**Computed net spin moments per atom of crystals that contain oxygen**

The table lists 10 crystals that contain oxygen together with their net spin moments per atom, calculated with PBE in SIESTA. The crystal structures had previously been relaxed with PBEsol. The mean atomic mass given in the table is not a result of the calculations but follows directly from the chemical formula.

| crystal | net moment per atom (μB) | mean atomic mass (u) |
|---|---|---|
| MnBO3 (R-3c) | 0.8 | 23 |
| Mg2CdCo3O6 (R3) | 0.8 | 36 |
| LiMnPO4 (Pnma) | 0.7 | 22 |
| MgCrO2 (R-3m) | 0.7 | 27 |
| SrCaMn2O6 (P4/mmm) | 0.6 | 33 |
| Sc2FeBiO6 (Cm) | 0.5 | 45 |
| Ba2VFeO6 (Pmm2) | 0.4 | 48 |
| Ba2ReGeO6 (P-3m1) | 0.3 | 63 |
| La2TiNiO6 (Fm-3m) | 0.2 | 48 |
| Hf2VRuO8 (Cmm2) | 0.1 | 53 |

Averaged over the 3 crystals that contain manganese, the net spin moment per atom is 0.7 μB, compared with 0.4 μB for the others. A higher mean atomic mass goes, as a rule, with a smaller net spin moment per atom. Of Mg2CdCo3O6 and LiMnPO4, it is Mg2CdCo3O6 that has the higher mean atomic mass (36 u, against 22 u for LiMnPO4). Its net spin moment per atom, however, is larger: 0.8 μB against 0.7 μB.